For 10 crystals of space group P-43m, the Debye temperature and estimated Vickers hardness were computed at the SevenNet-0 level with SevenNet 0.13.0. The results are collected in the table. The mean atomic mass given in the table is derived from the formula, not from the calculations.

| crystal | mean atomic mass (u) | elastic Debye temperature (K) | estimated Vickers hardness (GPa) |
|---|---|---|---|
| Ga4Sb3P | 84.39 | 196.1 | 2.4 |
| Al3InP4 | 39.96 | 394.4 | 5.0 |
| Ge3Sn5 | 101.43 | 156.6 | 1.7 |
| Ga3BP4 | 42.98 | 386.1 | 5.5 |
| GeC7 | 19.59 | 1142.3 | 31.6 |
| Ga3InAs4 | 77.96 | 239.3 | 3.4 |
| AlIn3P4 | 61.92 | 299.0 | 4.3 |
| GaB3P4 | 28.26 | 486.6 | 6.3 |
| GaIn3Sb4 | 112.65 | 156.3 | 1.9 |
| GaIn3As4 | 89.23 | 213.7 | 3.0 |

The highest estimated Vickers hardness in the table is found for GeC7 (31.6 GPa), the lowest for Ge3Sn5 (1.7 GPa). Crystals with a higher Debye temperature tend to have a higher estimated Vickers hardness as well. An exception is formed by Al3InP4 and Ga3BP4: the Debye temperature of Al3InP4 (394.4 K) is higher than that of Ga3BP4 (386.1 K), yet its estimated Vickers hardness (5.0 GPa) is lower than that of Ga3BP4 (5.5 GPa).